# Density and volume per atom for a set of crystals of space group Fd-3m

Values: density and volume per atom of 6 crystals of space group Fd-3m, obtained from PET-MAD-S 1.6 calculations run in UPET. The column of mean atomic mass is taken from the formula alone.

| crystal | density (g/cm³) | volume per atom (Å³) | mean atomic mass (u) |
|---|---|---|---|
| HfS2 | 5.804 | 23.14 | 80.9 |
| Zr3ZnCu2 | 7.428 | 17.37 | 77.7 |
| TiW | 11.921 | 16.14 | 115.9 |
| Ta2Cd2O7 | 8.312 | 12.69 | 63.5 |
| Zr2CN | 6.874 | 12.59 | 52.1 |
| Lu2Ti2O7 | 7.423 | 11.34 | 50.7 |

Crystals with a higher mean atomic mass mostly have a larger volume per atom as well. Compare TiW and HfS2: the mean atomic mass is 115.9 u against 80.9 u, so higher for TiW, but the volume per atom of TiW, 16.14 Å³, is smaller than the 23.14 Å³ of HfS2. At the extremes of volume per atom stand HfS2 with 23.14 Å³ and Lu2Ti2O7 with 11.34 Å³.